**Calculated values: mean nearest-neighbour distance and surface energy of films with (110) faces**

Below are 11 films with (110) faces with their mean nearest-neighbour distance and surface energy. The values come from calculations with PBE, run in VASP 6.6.1.

```json
[
  {"crystal": "HfC(110)", "crystal structure": "rock salt", "film": "9.9 Å", "mean nearest-neighbour distance (Å)": 2.2266, "surface energy (J/m²)": 3.6},
  {"crystal": "Co(110)", "crystal structure": "fcc", "film": "7.5 Å", "mean nearest-neighbour distance (Å)": 2.3754, "surface energy (J/m²)": 2.4},
  {"crystal": "Nb(110)", "crystal structure": "bcc", "film": "18.7 Å", "mean nearest-neighbour distance (Å)": 2.8243, "surface energy (J/m²)": 2.1},
  {"crystal": "HfTiSi4(110)", "crystal structure": "F222", "film": "6.4 Å", "mean nearest-neighbour distance (Å)": 2.4875, "surface energy (J/m²)": 2.1},
  {"crystal": "NiPt(110)", "crystal structure": "P4/mmm", "film": "3.8 Å", "mean nearest-neighbour distance (Å)": 2.5486, "surface energy (J/m²)": 2.0},
  {"crystal": "TiSi2(110)", "crystal structure": "Cmcm", "film": "10.3 Å", "mean nearest-neighbour distance (Å)": 2.4802, "surface energy (J/m²)": 1.8},
  {"crystal": "Al2CoNi(110)", "crystal structure": "P4/mmm", "film": "6.1 Å", "mean nearest-neighbour distance (Å)": 2.4463, "surface energy (J/m²)": 1.8},
  {"crystal": "Al2CuRu(110)", "crystal structure": "Cmme", "film": "4.3 Å", "mean nearest-neighbour distance (Å)": 2.4986, "surface energy (J/m²)": 1.6},
  {"crystal": "MgNi2Sn(110)", "crystal structure": "Heusler", "film": "8.7 Å", "mean nearest-neighbour distance (Å)": 2.6034, "surface energy (J/m²)": 1.0},
  {"crystal": "LaAlGe(110)", "crystal structure": "I4_1md", "film": "4.6 Å", "mean nearest-neighbour distance (Å)": 2.7026, "surface energy (J/m²)": 0.9},
  {"crystal": "MgAg2(110)", "crystal structure": "C2/m", "film": "11.9 Å", "mean nearest-neighbour distance (Å)": 2.8438, "surface energy (J/m²)": 0.9}
]
```

- Where the surface energy is higher, the mean nearest-neighbour distance is mostly smaller.
- This does not hold for Nb(110) and Al2CuRu(110). Nb(110) has the higher surface energy of the two, 2.1 J/m² against 1.6 J/m². Its mean nearest-neighbour distance of 2.8243 Å is larger than the 2.4986 Å of Al2CuRu(110).
- MgAg2(110) has the largest mean nearest-neighbour distance in the table, 2.8438 Å. HfC(110) has the smallest mean nearest-neighbour distance, 2.2266 Å.